Below are the elastic constant C44, transverse speed of sound and Poisson's ratio of 8 crystals of two elements. None of these numbers comes from experiment. They were all calculated in UPET 0.3.1 at the PET-OMat-S level.

```
crystal               C44 (GPa)  transverse speed of sound (km/s)  Poisson's ratio
Si3P4 (P31c)              29.58                              3.82           0.2665
TaN (WC type)            182.02                              3.84           0.2368
FeNi3 (Cu3Au type)       133.33                              3.30           0.2534
CrTe (rock salt)          16.27                              2.03           0.3094
SiC (P6_3mc)             159.03                              7.64           0.1627
NbAl5 (P6_322)            94.76                              4.50           0.2010
Ca2Ge (antifluorite)      17.62                              2.85           0.2262
SnTe (rock salt)          10.83                              1.84           0.2785
```

There is a trend here. As the elastic constant C44 goes up, the transverse speed of sound tends to go up too. Expect some exceptions. Here is a case that breaks the rule. TaN has an elastic constant C44 of 182.02 GPa, SiC one of 159.03 GPa. So the elastic constant C44 is higher for TaN. Its transverse speed of sound is 3.84 km/s, though, and that is lower than 7.64 km/s for SiC. Start with the extremes. TaN has the highest elastic constant C44 in the table, at 182.02 GPa. SnTe has the lowest, at 10.83 GPa.